For 11 crystals that contain sulfur, the Poisson's ratio, mean nearest-neighbour distance, longitudinal speed of sound and Young's modulus were calculated with PET-OMat-S in UPET 0.3.1. The values are given below. Whether each of these crystals can actually be made is not established by such calculations, and some are known only on paper.

| crystal | structure | Poisson's ratio | mean nearest-neighbour distance (Å) | longitudinal speed of sound (km/s) | Young's modulus (GPa) |
|---|---|---|---|---|---|
| Na3SbSe3S | R3m | 0.324 | 2.6217 | 2.73 | 18 |
| Al2GaInSe2S4 | Pm | 0.288 | 2.3539 | 3.48 | 32 |
| Li2SeS | P6_3mc | 0.297 | 2.4809 | 4.37 | 41 |
| MgS | wurtzite | 0.354 | 2.4645 | 6.23 | 48 |
| Sn6Te3Se2S | C2/m | 0.309 | 3.0319 | 3.46 | 52 |
| ScCuTeS | Pmm2 | 0.238 | 2.4703 | 3.59 | 55 |
| Zn3Hg2Se3S2 | R3m | 0.319 | 2.4769 | 3.69 | 57 |
| BeCdSeS | Cm | 0.300 | 2.2656 | 4.65 | 73 |
| CoCu2SnS4 | C2 | 0.321 | 2.3017 | 4.97 | 78 |
| FeCo8Se4S4 | I4/mmm | 0.327 | 2.2313 | 5.42 | 126 |
| Zn3SiGe2C3S3 | P31c | 0.233 | 2.0740 | 6.69 | 176 |

Young's modulus: maximum for Zn3SiGe2C3S3 (176 GPa), minimum for Na3SbSe3S (18 GPa). A larger mean nearest-neighbour distance tends to go with a lower Young's modulus, though not in every case. Sn6Te3Se2S and Al2GaInSe2S4 run against this. Sn6Te3Se2S has the larger mean nearest-neighbour distance (3.0319 Å against 2.3539 Å), but its Young's modulus, 52 GPa, is higher than the 32 GPa of Al2GaInSe2S4.